**Shear modulus, elastic constant C44, elastic constant C11 and density of crystals that contain rhodium**

The values in the table are computed ones: the shear modulus, elastic constant C44, elastic constant C11 and density of 20 crystals that contain rhodium, from PET-OMat-S runs in UPET.

| crystal | structure | shear modulus (GPa) | C44 (GPa) | C11 (GPa) | density (g/cm³) |
|---|---|---|---|---|---|
| Al4RhIr3 | Im-3m | 100.3 | 122 | 318.9 | 11.975 |
| Co2RhRu | P3m1 | 113.1 | 97 | 389.1 | 10.610 |
| CoRh | P3m1 | 110.7 | 92 | 373.6 | 10.575 |
| CoRh | NiAs type | 101.8 | 83 | 286.2 | 10.549 |
| CuRh | WC type | 69.3 | 49 | 311.1 | 10.462 |
| TiCo3Rh3Mo | P4mm | 126.6 | 162 | 334.3 | 10.102 |
| Co6Ni5Rh | P3m1 | 91.0 | 73 | 330.5 | 9.277 |
| CuRhAs | P-62m | 14.7 | 5 | 210.8 | 9.101 |
| Mn2PdRh | P4/mmm | 65.8 | 85 | 182.2 | 9.033 |
| Al5PtRh4 | P4/m | 78.1 | 102 | 295.7 | 8.946 |
| Cu7Rh | P-6m2 | 26.1 | 10 | 195.4 | 8.483 |
| Ti2Al3RhRu4 | P4mm | 99.6 | 88 | 339.0 | 8.097 |
| Al4CoRh2Ru | P4mm | 107.3 | 112 | 311.1 | 7.521 |
| CdRhGe3 | I4mm | 14.6 | 13 | 87.0 | 7.488 |
| LaGa3Rh | I4mm | 23.3 | 28 | 110.3 | 7.411 |
| ScRh | CsCl type | 66.4 | 54 | 256.7 | 7.271 |
| Al2RhMo | P4/mmm | 68.5 | 91 | 293.6 | 7.253 |
| Al4Ni2AgRh | P4/mmm | 46.2 | 86 | 238.4 | 6.692 |
| Al4Ni3Rh | Im-3m | 55.4 | 114 | 186.6 | 6.424 |
| NaRhGe3 | I4mm | 14.0 | 15 | 78.1 | 5.749 |

Among these crystals, CuRhAs has the lowest elastic constant C44, 5 GPa, while TiCo3Rh3Mo has the highest elastic constant C44, 162 GPa. Crystals with a higher elastic constant C44 tend to have a higher shear modulus as well, though this is not a strict rule. Compare Al4Ni3Rh with CoRh (NiAs type). Although Al4Ni3Rh has a higher elastic constant C44 (114 GPa versus 83 GPa), its shear modulus is lower (55.4 GPa versus 101.8 GPa). A further exception is Al4Ni2AgRh compared with CuRh: Al4Ni2AgRh has the higher elastic constant C44 (86 GPa against 49 GPa), yet its shear modulus is lower (46.2 GPa against 69.3 GPa). The 3 crystals that contain copper have a mean elastic constant C44 of 21 GPa, the others one of 83 GPa. The elastic constant C44 of Al4CoRh2Ru (112 GPa) is very close to that of Al4Ni3Rh (114 GPa), while the shear modulus is clearly different: 107.3 GPa for Al4CoRh2Ru and 55.4 GPa for Al4Ni3Rh.